Screening of films with (100) faces: density of states near the Fermi level and work function

For each of 15 films with (100) faces, the density of states near the Fermi level and work function given in the table were obtained from LDA calculations carried out with GPAW 26.7.0. The crystal structures used in these calculations had previously been relaxed with PBE.

| crystal | crystal structure | film | DOS within 0.2 eV of the Fermi level (states/eV per atom) | work function (eV) |
|---|---|---|---|---|
| PdIr4(100) | C2/m | 7.9 Å | 1.320 | 5.716 |
| Pt3W(100) | I4/mmm | 7.8 Å | 0.648 | 5.696 |
| NiIrGe2(100) | Pmn2_1 | 3.6 Å | 0.739 | 4.912 |
| ZnAuGe2(100) | Pmn2_1 | 8.0 Å | 0.339 | 4.830 |
| ZrNiP2(100) | P4/nmm | 7.2 Å | 0.665 | 4.818 |
| Ga5Mo2(100) | P4/mbm | 13.7 Å | 0.565 | 4.785 |
| Nb2ReMo2(100) | – | 13 Å, Re at the surface | 0.740 | 4.764 |
| NbSiAs(100) | P4/nmm | 8.8 Å | 0.517 | 4.757 |
| AlCu3(100) | Pmmn | 4.2 Å | 0.375 | 4.722 |
| GaAu(100) | Pnma | 15.5 Å | 0.335 | 4.655 |
| TaWSi4(100) | Cmmm | 9.2 Å | 0.539 | 4.511 |
| SnSb(100) | – | 9 Å, Sn at the surface | 0.440 | 4.481 |
| TiAlPdAs(100) | Pmn2_1 | 3.6 Å | 0.785 | 4.424 |
| HfW(100) | Cmmm | 11.7 Å | 1.221 | 3.920 |
| SrZnPdSi2(100) | I-4m2 | 4.3 Å | 0.448 | 3.407 |

The density of states near the Fermi level ranges from 0.335 states/eV per atom for GaAu(100) to 1.320 states/eV per atom for PdIr4(100). No clear relation between density of states near the Fermi level and work function is apparent in this table. Although SnSb(100) and SrZnPdSi2(100) are close in density of states near the Fermi level, at 0.440 states/eV per atom and 0.448 states/eV per atom, their work function differs markedly, being 4.481 eV and 3.407 eV respectively.